The table lists the mean nearest-neighbour distance and band gap of 16 crystals that contain selenium. All values were calculated with HSE06 in the unnamed code.

| crystal | structure | mean nearest-neighbour distance (Å) | band gap (eV) |
|---|---|---|---|
| Lu4Se3S | Pm-3m | 2.7820 | 0.000 |
| ZnSe | P6_3mc | 2.4683 | 2.343 |
| CdSe | zinc blende | 2.6603 | 1.478 |
| Pb6Te3SeS2 | Pmmm | 3.1326 | 0.433 |
| ZnBeTeSe | I-4m2 | 2.3778 | 2.464 |
| MgZnSe2 | R3m | 2.5018 | 2.686 |
| ZnBeTeSe | Ima2 | 2.3732 | 2.411 |
| HfSe2 | P4_2/nmc | 2.6626 | 0.802 |
| ZnBeTeSe | Pmm2 | 2.3835 | 2.290 |
| TiPbSe3 | P4mm | 2.5148 | 0.734 |
| Lu4SeS3 | Pm-3m | 2.7210 | 0.000 |
| Cu2Se | Pn-3m | 2.2708 | 2.837 |
| LuSe | rock salt | 2.8104 | 0.000 |
| BaTiSe3 | P4mm | 2.6474 | 0.000 |
| Lu2SeS | P4/mmm | 2.7521 | 0.000 |
| ZnBeTeSe | P222_1 | 2.3830 | 2.430 |

The band gap and the mean nearest-neighbour distance tend to move in opposite directions. A larger band gap usually comes with a smaller mean nearest-neighbour distance. Not every pair fits. For Pb6Te3SeS2 the band gap is 0.433 eV and the mean nearest-neighbour distance is 3.1326 Å. For Lu4SeS3 they are 0.000 eV and 2.7210 Å. The mean nearest-neighbour distance of Pb6Te3SeS2 is larger, although its band gap is larger.

Likewise, the band gap of MgZnSe2, 2.686 eV, is larger than that of ZnBeTeSe (Ima2), 2.411 eV. The mean nearest-neighbour distance of MgZnSe2 is larger, however: 2.5018 Å compared with 2.3732 Å. The mean nearest-neighbour distance ranges from 2.2708 Å for Cu2Se to 3.1326 Å for Pb6Te3SeS2.

A calculated result says nothing about synthesis. Some of these crystals are known only on paper.